The ionisation energy and electron affinity of films with (11-20) faces that contain nitrogen

The table below lists the ionisation energy and electron affinity of 18 films with (11-20) faces that contain nitrogen, all calculated with HSE06@PBE in GPAW. Prior to the calculations reported here, each structure was relaxed with PBEsol.

| crystal | crystal structure | film | ionisation energy (eV) | electron affinity (eV) |
|---|---|---|---|---|
| Ca2HN(11-20) | P-3m1 | 10.4 Å | 3.2 | 1.50 |
| BaSrNF(11-20) | R3m | 5.8 Å | 2.9 | 1.66 |
| Ca2BrN(11-20) | R-3m | 3.7 Å | 3.6 | 1.67 |
| Li4NCl(11-20) | R-3m | 7.2 Å | 4.3 | 1.81 |
| AlN(11-20) | P6_3/mmc | 16.5 Å | 5.4 | 2.18 |
| Y2AlInN4(11-20) | P3m1 | 5.4 Å | 4.6 | 2.68 |
| Li3N(11-20) | P6/mmm | 12.6 Å | 4.4 | 2.74 |
| Ga5In3Bi2N10(11-20) | – | 8 Å, Bi at the surface | 5.4 | 2.97 |
| Ga3AlN4(11-20) | P3m1 | 6.3 Å | 6.8 | 3.44 |
| AlGa2N3(11-20) | P3m1 | 4.7 Å | 6.3 | 3.76 |
| AlBAsN(11-20) | R3m | 8.1 Å | 5.2 | 3.85 |
| Al2GaInN4(11-20) | P3m1 | 4.8 Å | 6.1 | 3.95 |
| Ga2In2AsP2N(11-20) | – | 8 Å, N at the surface | 5.7 | 3.97 |
| MgGeN2(11-20) | P3m1 | 4.8 Å | 6.1 | 4.05 |
| AlGaInN3(11-20) | P3m1 | 9.8 Å | 6.1 | 4.06 |
| GaInN2(11-20) | P3m1 | 5.0 Å | 6.1 | 4.51 |
| B2PN(11-20) | P3m1 | 4.3 Å | 5.9 | 4.88 |
| InN(11-20) | – | 7 Å, In at the surface | 6.0 | 4.92 |

With 6.8 eV, Ga3AlN4(11-20) shows the highest ionisation energy of the set, whereas BaSrNF(11-20), at 2.9 eV, shows the lowest ionisation energy. Where the ionisation energy is higher, the electron affinity is mostly larger too. An exception to the tendency is found in Ga3AlN4(11-20) and B2PN(11-20), where the ionisation energy is higher for Ga3AlN4(11-20) (6.8 eV versus 5.9 eV) while the electron affinity of Ga3AlN4(11-20) is smaller (3.44 eV versus 4.88 eV). Averaged over the 7 crystals that contain gallium, the ionisation energy is 6.1 eV. For the remaining crystals the mean is 4.7 eV.